Density and shear modulus of crystals of four elements from calculation

The density and shear modulus in this table belong to 8 crystals of four elements and result from calculations with MACE-MPA-0 in MACE.

```
crystal	density (g/cm³)	shear modulus (GPa)
Ta2Co3IrRu2 (C2/m)	14.12	118
Ti3Ta2CuPt4 (P4mm)	14.32	75
HfCdFe2Re2 (Pm)	13.71	64
ZrHfPtP (P2_1/m)	11.48	64
Mg4SiGeO8 (I-4)	3.18	42
Y2ScNbO7 (Cm)	3.95	35
MgAl4CdS8 (F-43m)	3.05	33
Hf3Sn3P5N3 (P-6)	5.34	20
```

Of all entries, Ta2Co3IrRu2 shows the highest shear modulus (118 GPa) and Hf3Sn3P5N3 the lowest (20 GPa). You can see a tendency for the density to be higher where the shear modulus is higher. The tendency breaks for Mg4SiGeO8 and Hf3Sn3P5N3. With 42 GPa against 20 GPa, the shear modulus of Mg4SiGeO8 is higher, yet its density (3.18 g/cm³) is lower than that of Hf3Sn3P5N3 (5.34 g/cm³).